For 10 crystals of space group P3m1, the maximum zone-centre phonon frequency without LO shift, mean nearest-neighbour distance and density were calculated with SevenNet-l3i5 using SevenNet 0.13.0. The results are tabulated below. Some of these crystals exist only on paper. Calculations of this kind gave no indication whether all of them can be made.

| crystal | max. phonon at Γ, no LO shift (cm⁻¹) | mean nearest-neighbour distance (Å) | density (g/cm³) |
|---|---|---|---|
| Ta3VCN3 | 773 | 2.183 | 12.7 |
| MnFeNi | 411 | 2.425 | 9.0 |
| LuScBi2O6 | 515 | 2.266 | 8.8 |
| Ti2TaMoCN3 | 617 | 2.178 | 8.4 |
| YbMg2BiSb | 211 | 2.969 | 6.2 |
| Ge7Sn | 226 | 2.515 | 5.2 |
| Cd2SeS | 243 | 2.604 | 5.0 |
| AlGa2As3 | 338 | 2.486 | 4.6 |
| MgZnGe2O4 | 604 | 2.023 | 4.3 |
| Mg2Cd2SeS3 | 344 | 2.531 | 3.6 |

The table showed a tendency for the mean nearest-neighbour distance to be smaller in crystals whose maximum zone-centre phonon frequency without LO shift was higher. One case ran the other way: Ta3VCN3, with the higher maximum zone-centre phonon frequency without LO shift (773 cm⁻¹ against 604 cm⁻¹ for MgZnGe2O4), had a mean nearest-neighbour distance of 2.183 Å, larger than the 2.023 Å of MgZnGe2O4.